Calculated substitution energy and maximum atomic spin moment are given for 10 antimony-doped crystals that contain selenium. The calculations used PBE+D3(BJ) and were run in GPAW.

| crystal | crystal structure | defect | substitution energy (eV) | max. spin moment of an atom (μB) |
|---|---|---|---|---|
| Sc2CuSeS3 | P-6m2 | Sb-doped, cell of 28 atoms | 2.7 | 0.180 |
| VMoSeS3 | P3m1 | Sb-doped, cell of 24 atoms | 1.8 | 0.537 |
| ScVTe2Se2 | P-6m2 | Sb-doped, cell of 24 atoms | 1.5 | 0.925 |
| VMoSe2S2 | P3m1 | Sb-doped, cell of 24 atoms | 1.7 | 0.707 |
| WMoSeS3 | P3m1 | Sb-doped, cell of 24 atoms | 5.4 | 0.200 |
| MoSe2 | P6_3/mmc | Sb-doped, +3% biaxial strain in the (0001) plane, cell of 24 atoms | 4.0 | 0.228 |
| WMo3Se3S5 | Cm | Sb-doped, cell of 24 atoms | 5.2 | 0.219 |
| WMoSe4 | P-6m2 | Sb-doped, +2.4% biaxial strain in the (0001) plane, cell of 24 atoms | 4.2 | 0.226 |
| WSe2 | P6_3/mmc | Sb-doped, cell of 24 atoms | 4.4 | 0.181 |
| VSe2 | CdI2 type | Sb-doped, +1.5% biaxial strain in the (0001) plane, cell of 24 atoms | 1.1 | 0.962 |

There is a tendency for the maximum atomic spin moment to be smaller in crystals whose substitution energy is higher, with some exceptions. A counterexample is Sb-doped WMo3Se3S5 against Sb-doped Sc2CuSeS3: its substitution energy is higher (5.2 eV against 2.7 eV), but its maximum atomic spin moment of 0.219 μB is larger than the 0.180 μB of Sb-doped Sc2CuSeS3. A mean maximum atomic spin moment of 0.783 μB is found for the 4 crystals that contain vanadium, and one of 0.206 μB for the rest.